### Calculated elastic constant C11, elastic constant C33 and Debye temperature of crystals that contain bismuth

Below are 10 crystals that contain bismuth. Their elastic constant C11, elastic constant C33 and Debye temperature were calculated using MACE-MPA-0 as implemented in MACE.

| crystal | structure | C11 (GPa) | C33 (GPa) | elastic Debye temperature (K) |
|---|---|---|---|---|
| Na6BiAs | P4/mmm | 45.5 | 21.58 | 188.65 |
| AgSnBi | R-3m | 35.2 | 40.17 | 104.87 |
| Ba2Ca2BiSbS | I4mm | 69.4 | 64.31 | 204.47 |
| Al2BiAs | P-4m2 | 76.1 | 80.36 | 221.61 |
| LiAgBi2O6 | R32 | 159.5 | 103.46 | 291.30 |
| FeBiSO2 | P4mm | 181.3 | 159.18 | 319.09 |
| AlFeBi2O6 | R3 | 220.6 | 164.83 | 353.32 |
| YBiO4 | I4_1/amd | 136.4 | 227.55 | 290.20 |
| Sr2VBiO6 | P4/mmm | 243.6 | 256.13 | 433.95 |
| Al3BiO6 | R3 | 320.0 | 298.86 | 559.46 |

The Debye temperature ranges from 104.87 K for AgSnBi to 559.46 K for Al3BiO6. Sorted by elastic constant C11, the crystals fall in exactly the same order as when sorted by Debye temperature. The mean Debye temperature is 374.55 K for the 6 crystals that contain oxygen and 179.90 K for the others.